**Calculated minimum direct gap, volume per atom and density of crystals of three elements**

This table lists 10 crystals of three elements with their minimum direct gap, volume per atom and density. All values were calculated with LDA in Quantum ESPRESSO 7.5.

<table>
<tr><th>crystal</th><th>structure</th><th>minimum direct gap (eV)</th><th>volume per atom (Å³)</th><th>density (g/cm³)</th></tr>
<tr><td>Li8GeO6</td><td>P6_3cm</td><td>3.85</td><td>8.8</td><td>2.811</td></tr>
<tr><td>ScTaO4</td><td>P-4m2</td><td>2.95</td><td>10.1</td><td>7.949</td></tr>
<tr><td>Si2GeO6</td><td>C222</td><td>4.71</td><td>14.2</td><td>2.923</td></tr>
<tr><td>Si2SnO6</td><td>C222</td><td>3.32</td><td>15.8</td><td>3.159</td></tr>
<tr><td>Rb2Cr2O7</td><td>C2/c</td><td>2.72</td><td>16.0</td><td>3.645</td></tr>
<tr><td>Al2GaP3</td><td>P3m1</td><td>2.03</td><td>19.9</td><td>3.012</td></tr>
<tr><td>Ga4InP5</td><td>R3m</td><td>1.09</td><td>20.6</td><td>4.431</td></tr>
<tr><td>Al4SbAs3</td><td>Amm2</td><td>0.72</td><td>23.8</td><td>3.960</td></tr>
<tr><td>BaZrS3</td><td>cubic perovskite</td><td>0.64</td><td>24.1</td><td>4.477</td></tr>
<tr><td>Ba2FeI6</td><td>Fm-3m</td><td>0.45</td><td>32.4</td><td>6.219</td></tr>
</table>

On the whole, minimum direct gap and volume per atom move in opposite directions: where the minimum direct gap is larger, the volume per atom tends to be smaller. Not every pair follows this. Si2GeO6 has a larger minimum direct gap than Li8GeO6, 4.71 eV against 3.85 eV, yet its volume per atom is larger: 14.2 Å³ against 8.8 Å³. Of the entries, 5 contain oxygen. Their mean minimum direct gap is 3.51 eV, while the remaining crystals average 0.99 eV. At the top end of the minimum direct gap range stands Si2GeO6 with 4.71 eV. The bottom end is Ba2FeI6 with 0.45 eV.